# Computed maximum atomic spin moment, maximum gap near the Fermi level and defect formation energy for point defects in crystals that contain tin

Listed here are 8 point defects in crystals that contain tin together with their maximum atomic spin moment, maximum gap near the Fermi level and defect formation energy, which were computed with PBE using VASP.

\begin{tabular}{lrrrrr}
\hline
crystal & crystal structure & defect & max. spin moment of an atom (μB) & max. gap near the Fermi level (eV) & defect formation energy (eV) \\
\hline
MnSnO3 & R-3 & Sn-on-Mn antisite, cell of 40 atoms & 4.435 & 0.833 & 1.4 \\
GeSnO4 & Cmmm & F interstitial, cell of 25 atoms & 0.585 & 1.019 & 1.5 \\
SnO2 & P4\_2/mnm & Sn vacancy, +3\% biaxial strain in the (001) plane, cell of 23 atoms & 0.500 & 0.873 & 6.6 \\
CdSnCl6 & – & Cl-on-Sn antisite, sheet, cell of 32 atoms & 0.244 & 1.104 & 7.8 \\
LiInSnO4 & Pmc2\_1 & In vacancy, cell of 27 atoms & 0.507 & 1.270 & 8.3 \\
GeSn3O8 & Cmmm & Sn vacancy (site 1 of 2), cell of 23 atoms & 0.598 & 0.707 & 10.9 \\
Mg2SiSnN4 & I-4 & Si vacancy, cell of 39 atoms & 0.541 & 0.920 & 11.3 \\
ZrHf2Si4SnO16 & Immm & Si vacancy (site 2 of 2), cell of 23 atoms & 0.840 & 2.547 & 11.9 \\
\hline
\end{tabular}

The maximum atomic spin moment and the maximum gap near the Fermi level show no clear relation to each other in this table. The maximum atomic spin moment is largest for the Sn-on-Mn antisite in MnSnO3, at 4.435 μB, and smallest for the Cl-on-Sn antisite in CdSnCl6, at 0.244 μB.

Each defect is taken as neutral, and its energy is referred to the pure elements as the source and sink of atoms.